Unnamed-code calculations at the r2SCAN level gave the band gap, surface energy and ionisation energy of 19 films with (001) faces shown in the table.

| crystal | crystal structure | film | band gap (eV) | surface energy (J/m²) | ionisation energy (eV) |
|---|---|---|---|---|---|
| SiO2(001) | rutile | 6.7 Å | 3.3 | 3.050 | 7.1 |
| LiNbO3(001) | C2/c | 14.7 Å | 3.2 | 2.315 | 6.5 |
| ZrHfO4(001) | P-42_1m | 19.3 Å | 4.1 | 1.930 | 5.8 |
| GeN2(001) | Pa-3 | 11.7 Å | 1.6 | 1.891 | 5.2 |
| In2WO6(001) | P4_2/mnm | 4.8 Å | 1.6 | 1.613 | 5.4 |
| RuS2(001) | Pnnm | 9.0 Å | 0.1 | 1.587 | 5.0 |
| RuP4(001) | P-1 | 11.6 Å | 0.4 | 1.545 | 5.1 |
| HfO2(001) | P2_1/c | 5.3 Å | 4.8 | 1.463 | 7.4 |
| SrHfO3(001) | Pnma | 11.5 Å | 4.3 | 1.429 | 6.0 |
| ScN(001) | rock salt | 11.3 Å | 0.4 | 1.367 | 3.7 |
| LaAs2(001) | P2_1/c | 20.3 Å | 0.4 | 1.004 | 3.7 |
| CuWO4(001) | P2/c | 10.0 Å | 0.9 | 0.982 | 7.7 |
| ZrO2(001) | Pnma | 19.4 Å | 4.3 | 0.856 | 6.4 |
| HfSe2(001) | P2_1/c | 13.2 Å | 1.3 | 0.664 | 5.6 |
| Ag2CO3(001) | P2_1/m | 4.9 Å | 1.8 | 0.510 | 5.9 |
| Ag2SO3(001) | P2_1/c | 14.1 Å | 2.7 | 0.375 | 6.2 |
| MoPbO4(001) | I4_1/a | 9.0 Å | 2.8 | 0.359 | 7.2 |
| Pb2TeSe(001) | C2/m | 14.5 Å | 0.8 | 0.317 | 4.2 |
| PbS(001) | rock salt | 6.0 Å | 2.1 | 0.137 | 4.7 |

The band gap is largest for HfO2(001) (4.8 eV) and smallest for RuS2(001) (0.1 eV). A higher ionisation energy usually goes together with a larger band gap in this table. CuWO4(001) has a higher ionisation energy than ZrHfO4(001) (7.7 eV against 5.8 eV), but its band gap is smaller (0.9 eV against 4.1 eV). For ZrHfO4(001) and Ag2CO3(001), the ionisation energy is nearly the same (5.8 eV, 5.9 eV), whereas the band gap is 4.1 eV for ZrHfO4(001) and 1.8 eV for Ag2CO3(001).